Here we turn to 11 crystals that contain cobalt. Their density of states near the Fermi level and volume per atom, as listed in the table, come from calculations with optB88-vdW performed in CP2K 2026.2.

```
crystal      structure  DOS within 0.2 eV of the Fermi level (states/eV per atom)  volume per atom (Å³)
LaCo2Si2        I4/mmm                                                       0.77                16.331
CoPd3Si2Ge2         Pm                                                       0.32                15.297
Co2Pt2Si3Ge         Pm                                                       0.24                14.057
CoIrRuW           Pmmm                                                       0.54                13.629
TaCo3Ru3W         P4mm                                                       0.88                13.207
Co2NiSi6         P-3m1                                                       0.25                13.021
CoSi2         fluorite                                                       0.35                12.937
Al2CoRu        Heusler                                                       0.53                12.654
AlGaCo2         P4/mmm                                                       0.54                11.798
AlCo         CsCl type                                                       0.41                11.414
CoPdO2            R-3m                                                       0.19                10.562
```

Within this set, LaCo2Si2 shows the largest volume per atom and CoPdO2 the smallest. In this set, knowing the volume per atom of a crystal says little about its density of states near the Fermi level. Consider TaCo3Ru3W and Co2NiSi6. Their volume per atom is practically the same, 13.207 Å³ against 13.021 Å³, but their density of states near the Fermi level is not, at 0.88 states/eV per atom against 0.25 states/eV per atom. Taken together, the 5 crystals that contain silicon reach a mean volume per atom of 14.329 Å³. For the remaining crystals the mean is 12.211 Å³.